# Calculated change in volume per atom, substitution energy and distance to the site's neighbours of point defects in crystals that contain germanium

The table below lists the change in volume per atom, substitution energy and distance to the site's neighbours of 12 point defects in crystals that contain germanium, all calculated at the r2SCAN level with the unnamed code.

```
crystal     crystal structure                      defect  change in volume (%)  substitution energy (eV)  mean distance to neighbours (Å)
GeSn6C5                  P3m1  Al-doped, cell of 36 atoms                −1.739                      −2.1                           1.9406
GaIn3GeTe5               Imm2  As-doped, cell of 30 atoms                −1.694                       0.4                           2.7851
GeTe                      R3m  Mg-doped, cell of 32 atoms                −0.488                      −1.7                           3.0247
Si4GeC2                   R3m  As-doped, cell of 42 atoms                 0.373                       0.1                           2.3125
IrGe4                  P3_121  Pt-doped, cell of 30 atoms                 0.374                       0.1                           2.6069
Si2Ge3Sn                 P3m1  Bi-doped, cell of 24 atoms                 1.464                       1.1                           2.7119
CdGeAs2                 I-42d  Sb-doped, cell of 40 atoms                 2.044                       1.1                           2.6626
Si5Ge3                    R3m  Bi-doped, cell of 32 atoms                 2.088                       1.7                           2.6504
W3Si5Ge                  Fmm2  Zr-doped, cell of 27 atoms                 2.216                       0.1                           2.6908
Ti2Si3Ge                   P2  Bi-doped, cell of 36 atoms                 2.400                       2.0                           2.8220
Si3Ge2C                    Cm   P-doped, cell of 36 atoms                 3.164                      −1.3                           2.3808
GeO2                     Pbcn  Bi-doped, cell of 24 atoms                 7.463                       4.3                           2.1528
```

Within this table, the substitution energy and the distance to the site's neighbours show no clear relation to one another. A mean distance to the site's neighbours of 2.2113 Å is found for the 3 crystals that contain carbon, and one of 2.6786 Å for the remaining crystals. The extremes of distance to the site's neighbours are found in Mg-doped GeTe (3.0247 Å) and Al-doped GeSn6C5 (1.9406 Å). Only neutral defects are considered here, and their energies assume that atoms are exchanged with the pure elements.